The table below lists the volume per atom and minimum optical phonon frequency of 10 crystals that contain caesium, as I calculated them with PBEsol in VASP.

```
crystal	structure	volume per atom (Å³)	min. optical phonon at Γ (cm⁻¹)
CsNaPb2Cl6	P4/mmm	35.0	-94.1
CsInCl2	Cmcm	34.1	-54.7
Cs3RbF4	Im-3m	22.2	-42.0
Cs2YInBr6	Fm-3m	39.9	-30.7
Cs2YCuBr6	Fm-3m	31.5	21.4
CsO	P6_3/mmc	24.5	36.9
Cs2NaBr3	P-3m1	38.9	38.8
Cs2NaCl3	P-3m1	33.9	43.2
CsBi2	cubic Laves	37.3	48.5
CsLiTaNbO6	R3m	13.4	112.5
```

In this table the highest minimum optical phonon frequency belongs to CsLiTaNbO6, with 112.5 cm⁻¹, and the lowest minimum optical phonon frequency to CsNaPb2Cl6, with -94.1 cm⁻¹. Sorting the crystals by volume per atom does not bring their minimum optical phonon frequency into any recognisable order. The crystals CsInCl2 and Cs2NaCl3 have nearly the same volume per atom (34.1 Å³ and 33.9 Å³), but their minimum optical phonon frequency differs clearly: -54.7 cm⁻¹ against 43.2 cm⁻¹. A mean minimum optical phonon frequency of -35.2 cm⁻¹ is found for the 3 crystals that contain chlorine, against 26.5 cm⁻¹ for the remaining ones. I list imaginary phonon frequencies as negative numbers in this table. Wherever one appears, the structure is not stable in the form given.